Table of minimum direct gap, surface energy relative to the bulk and H2 and ionisation energy for films with (10-10) faces

For 6 films with (10-10) faces, the minimum direct gap, surface energy relative to the bulk and H2 and ionisation energy were computed with PBE using GPAW, and the results are collected in the following table.

| crystal | crystal structure | film | minimum direct gap (eV) | surface energy against bulk and H2 (J/m²) | ionisation energy (eV) |
|---|---|---|---|---|---|
| Si3Sn(10-10) | P-3m1 | 3.5 Å, H-capped | 1.1 | 0.1 | 4.70 |
| C(10-10) | P6_3/mmc | 8.7 Å, H-capped | 2.2 | -0.7 | 3.07 |
| GeSn(10-10) | P-3m1 | 3.8 Å, H-capped | 0.4 | 0.3 | 4.59 |
| SiC(10-10) | P6_3mc | 8.0 Å, H-capped | 2.7 | -0.1 | 5.02 |
| SiGe(10-10) | R-3m | 4.6 Å, H-capped | 2.0 | 0.3 | 5.09 |
| Ge(10-10) | R-3 | 9.4 Å, H-capped | 0.7 | 0.4 | 4.49 |

Of the crystals listed, Ge(10-10) has the highest surface energy relative to the bulk and H2, 0.4 J/m², and C(10-10) has the lowest surface energy relative to the bulk and H2, -0.7 J/m². When the crystals are compared in pairs, the one with the larger minimum direct gap usually has the lower surface energy relative to the bulk and H2.

This does not hold for SiC(10-10) compared with C(10-10). With a larger minimum direct gap, 2.7 eV versus 2.2 eV, SiC(10-10) nonetheless has a higher surface energy relative to the bulk and H2, -0.1 J/m² versus -0.7 J/m². A mean surface energy relative to the bulk and H2 of 0.3 J/m² is obtained for the 3 crystals that contain germanium, compared with -0.2 J/m² for the others.